## Results for crystals that contain sulfur: minimum direct gaps

Calculated with r2SCAN+D3(BJ) in GPAW 26.7.0, the minimum direct gaps of 8 crystals that contain sulfur are collected in the table below. No calculation enters the mean atomic mass, which the formula alone fixes.

| crystal | structure | minimum direct gap (eV) | mean atomic mass (u) |
|---|---|---|---|
| HfTiS4 | C2/c | 0.842 | 59 |
| BaS2 | Cmmm | 1.787 | 67 |
| PtSnS4 | P2/m | 1.589 | 74 |
| WMo3Se7S | Cm | 1.481 | 88 |
| W2SeS3 | Pm | 1.755 | 90 |
| Bi2S2O | P4/nmm | 1.059 | 100 |
| W4Se5S3 | P3m1 | 1.060 | 102 |
| W2Se3S | Pmc2_1 | 1.447 | 106 |

The mean atomic mass and the minimum direct gap vary here without an evident connection. BaS2 has the largest minimum direct gap, 1.787 eV, while HfTiS4 has the smallest, 0.842 eV.